**Crystals that contain strontium: calculated minimum optical phonon frequency and density**

The table below lists the calculated minimum optical phonon frequency and density of 17 crystals that contain strontium. All values were obtained with SevenNet-0 in SevenNet.

```
crystal      structure  min. optical phonon at Γ (cm⁻¹)  density (g/cm³)
Sr2ScS3F          I4mm                            −51.0            3.234
Sr2ZrSnS6        P-3m1                           −122.2            3.771
Sr2TiN2Cl2      I4/mmm                           −384.6            4.136
Sr2TiO4         I4/mmm                            100.0            4.881
SrNbAl2O6          R32                           −228.7            5.224
SrReF6            R-3m                            −49.5            5.683
SrMnAgAs2        I-4m2                             48.6            5.825
Sr2RuSnO6         I4/m                            −81.2            6.143
Sr2HfTiO6         I4/m                            −52.1            6.319
Sr2ZrHfO6         C2/m                             73.4            6.348
Sr2ZrPbO6         C2/m                             47.4            6.364
SrHfAl2O6          R32                           −234.0            6.632
SrScCu10        P6/mmm                             50.8            7.090
SrLiLaHf3O9       P3m1                           −163.5            7.174
SrMnAuAs2        I-4m2                            −40.2            7.232
SrCaTa2O6        I-42m                            −82.0            7.457
SrDyPbSbO6       F-43m                           −163.9            7.567
```

Across these crystals, knowing the density says little about the minimum optical phonon frequency. With an almost equal density, 7.090 g/cm³ for SrScCu10 and 7.174 g/cm³ for SrLiLaHf3O9, the two crystals still differ clearly in their minimum optical phonon frequency: 50.8 cm⁻¹ against −163.5 cm⁻¹.

As is customary, imaginary phonon frequencies are reported here as negative values, and a structure that shows one is not stable in the form considered.